Point defects in crystals that contain tellurium compared by maximum gap near the Fermi level and maximum shift of a host atom

None of the values below were measured. The maximum gap near the Fermi level and maximum shift of a host atom of these 12 point defects in crystals that contain tellurium were calculated with PBE+D3(BJ) in the unnamed plane-wave code.

```
crystal       crystal structure                                                                                              defect  max. gap near the Fermi level (eV)  max. shift of a host atom (Å)
Al2TeSe                     R3m                                                                   Al interstitial, cell of 53 atoms                               0.691                          1.647
Mo4TeSe4S3                   Cm                                                    Se-on-S antisite (site 3 of 3), cell of 24 atoms                               0.574                          0.022
Bi2TeSe2                   R-3m                                                                   Li interstitial, cell of 36 atoms                               0.567                          0.332
Mo2Te2SeS                  P3m1                                                   Se-on-Te antisite (site 2 of 2), cell of 24 atoms                               0.457                          0.034
BiSb3Te4S2                  R3m                                                   Bi-on-Te antisite (site 3 of 4), cell of 30 atoms                               0.409                          0.203
In3TeSeS                     Cm                                                    S-on-Se antisite (site 2 of 2), cell of 36 atoms                               0.377                          0.043
Sb4Te3S3                     P1                                           S-on-Sb antisite (next to 2 S and 4 Te), cell of 40 atoms                               0.370                          0.415
BiSb3Te5Se                   Cm                                                          Sb vacancy (site 3 of 3), cell of 29 atoms                               0.369                          0.125
BiSb5Te9                     Cm                                                          Sb vacancy (site 5 of 5), cell of 29 atoms                               0.325                          0.188
As2Te3                     C2/m                                                   As-on-Te antisite (site 3 of 3), cell of 30 atoms                               0.264                          0.234
Bi2Sb4Te7Se2                 Cm                                                          Sb vacancy (site 3 of 4), cell of 29 atoms                               0.232                          0.182
Ga2In2TeSe3                  Cm  In-on-Ga antisite (next to 1 Ga and 3 Se), +1% biaxial strain in the (100) plane, cell of 32 atoms                               0.217                          0.167
```

Looking at maximum shift of a host atom alone, the Al interstitial in Al2TeSe leads with 1.647 Å, and the Se-on-S antisite in Mo4TeSe4S3 trails with 0.022 Å. No clear pattern links maximum shift of a host atom and maximum gap near the Fermi level among these crystals.